Calculated quantities: volume per atom and elastic constant C13. Set: 8 crystals that contain lithium. Method: PBEsol. Program: unnamed code.

| crystal | structure | volume per atom (Å³) | C13 (GPa) |
|---|---|---|---|
| LiBiO3 | R-3 | 12.45 | 17 |
| LiWO3 | R-3c | 10.41 | 117 |
| LiBiO2 | R-3m | 13.28 | 39 |
| LiIn2AgS4 | I-4 | 23.13 | 43 |
| Li2WSiO6 | P4/m | 9.46 | 84 |
| LiScGe | P6_3mc | 16.64 | 40 |
| Li2TiWO6 | P4/m | 10.51 | 63 |
| LiNbBr3 | P6_3/mmc | 31.98 | 11 |

Elastic constant C13 and volume per atom tend to move in opposite directions in this table. LiIn2AgS4 and LiBiO3 deviate from this tendency. LiIn2AgS4 has the higher elastic constant C13 of the two (43 GPa against 17 GPa), yet its volume per atom is larger than that of LiBiO3 (23.13 Å³ against 12.45 Å³).

Of all entries, LiWO3 has the highest elastic constant C13, 117 GPa, and LiNbBr3 the lowest, 11 GPa. For the subset of 3 crystals that contain tungsten, the average elastic constant C13 is 88 GPa. The complementary subset averages 30 GPa.